### Calculated gap between filled and empty levels, change in volume per atom and maximum atomic spin moment for point defects in crystals that contain oxygen

The gap between filled and empty levels, change in volume per atom and maximum atomic spin moment of 8 point defects in crystals that contain oxygen were calculated with HISS, using the unnamed plane-wave code, and are collected in the table.

\begin{tabular}{lrrrrr}
\hline
crystal & crystal structure & defect & gap between filled and empty levels (eV) & change in volume (\%) & max. spin moment of an atom (μB) \\
\hline
PbO2 & Pa-3 & In-doped, cell of 24 atoms & 0.00 & -0.5 & 0.1 \\
SrHfO3 & I4/mcm & K-doped, cell of 30 atoms & 0.00 & 0.9 & 0.1 \\
LiNbO3 & R3c & 25\% Si & 1.87 & 0.6 & 1.2 \\
Ta2O5 & Pmmn & 2.5\% As & 2.21 & 2.0 & 0.5 \\
ZrO2 & P2\_1/c & 25\% Ru & 2.89 & -2.3 & 1.4 \\
Ga2O3 & C2/m & 12.5\% Ni & 3.15 & -1.0 & 0.9 \\
YTaO4 & C2/c & 12.5\% Mo & 3.22 & -0.1 & 0.6 \\
BiFeO3 & R3c & Cr-doped, cell of 40 atoms & 3.98 & -3.2 & 4.1 \\
\hline
\end{tabular}

In most cases, the maximum atomic spin moment is larger where the gap between filled and empty levels is larger. YTaO4 with 12.5% Mo and LiNbO3 with 25% Si run counter to this trend. The gap between filled and empty levels is 3.22 eV for YTaO4 with 12.5% Mo and 1.87 eV for LiNbO3 with 25% Si, whereas the maximum atomic spin moment is 0.6 μB and 1.2 μB, so that the maximum atomic spin moment of YTaO4 with 12.5% Mo is smaller despite its larger gap between filled and empty levels.